The table lists the distance to the site's neighbours and density of states near the Fermi level of 10 point defects in crystals that contain copper. All values were calculated with PBEsol in VASP.

```
crystal	crystal structure	defect	mean distance to neighbours (Å)	DOS within 0.4 eV of the Fermi level (states/eV per atom)
Cu2AuSn	Amm2	25% Li	2.7952	0.269
Ti3Al2Cu2	I4mm	25% Pt	2.7276	0.750
CuAu	P4/mmm	25% Ag	2.7213	0.296
Ga2Cu	P4/mmm	6.25% Al	2.6561	0.258
Al2Fe3Cu3	R-3m	8.33% Co	2.6475	0.818
Ta2Cu3	I4/mmm	Ni-doped, cell of 25 atoms	2.6351	0.770
Cu4Pd	P4_2/m	Zn-doped, cell of 40 atoms	2.6034	0.312
Cu	fcc	Mn-doped, cell of 27 atoms	2.5375	0.334
ZnCu	CsCl type	25% Li	2.5126	0.267
SrCuP	P6_3/mmc	Zn-doped, cell of 24 atoms	2.3750	0.239
```

The distances to the site's neighbours and the densities of states near the Fermi level of these crystals appear unrelated. The highest density of states near the Fermi level in the table belongs to Al2Fe3Cu3 with 8.33% Co, with 0.818 states/eV per atom. The lowest belongs to Zn-doped SrCuP, with 0.239 states/eV per atom. Ga2Cu with 6.25% Al and Al2Fe3Cu3 with 8.33% Co are close in distance to the site's neighbours, with 2.6561 Å and 2.6475 Å. They are far apart in density of states near the Fermi level, with 0.258 states/eV per atom and 0.818 states/eV per atom.